Computed maximum atomic spin moment, density of states near the Fermi level and degree of spin polarisation near the Fermi level for a set of crystals of two elements

Below we give the maximum atomic spin moment, density of states near the Fermi level and degree of spin polarisation near the Fermi level for 10 crystals of two elements, as calculated with PBE in Quantum ESPRESSO. The mean atomic mass does not come from the calculations but follows directly from the formula.

| crystal | structure | max. spin moment of an atom (μB) | DOS within 0.2 eV of the Fermi level (states/eV per atom) | mean atomic mass (u) | degree of spin polarisation (%) |
|---|---|---|---|---|---|
| MnPb | P2_13 | 3.8 | 0.9 | 131 | 45.4 |
| Fe3Co2 | R-3m | 2.7 | 0.7 | 57 | 55.8 |
| Co4Pd | Immm | 1.9 | 1.1 | 68 | 73.7 |
| CoAg | P4/nmm | 1.8 | 0.8 | 83 | 56.5 |
| FeB | I4_1/amd | 1.4 | 0.7 | 33 | 70.1 |
| La2Co3 | Cmce | 1.0 | 1.0 | 91 | 28.6 |
| NiPt | P2 | 0.9 | 1.6 | 127 | 60.4 |
| RuOs | Cmmm | 0.6 | 1.3 | 146 | 10.7 |
| TiN | WC type | 0.3 | 0.6 | 31 | 37.5 |
| Ni2Cu5 | R-3m | 0.3 | 0.6 | 62 | 21.0 |

A higher mean atomic mass mostly goes with a higher density of states near the Fermi level in this set. One exception is MnPb: its mean atomic mass is higher than that of Co4Pd (131 u against 68 u), yet its density of states near the Fermi level is lower (0.9 states/eV per atom against 1.1 states/eV per atom). Ni2Cu5 and FeB form another exception. Ni2Cu5 has the higher mean atomic mass (62 u versus 33 u), yet its density of states near the Fermi level is lower (0.6 states/eV per atom versus 0.7 states/eV per atom).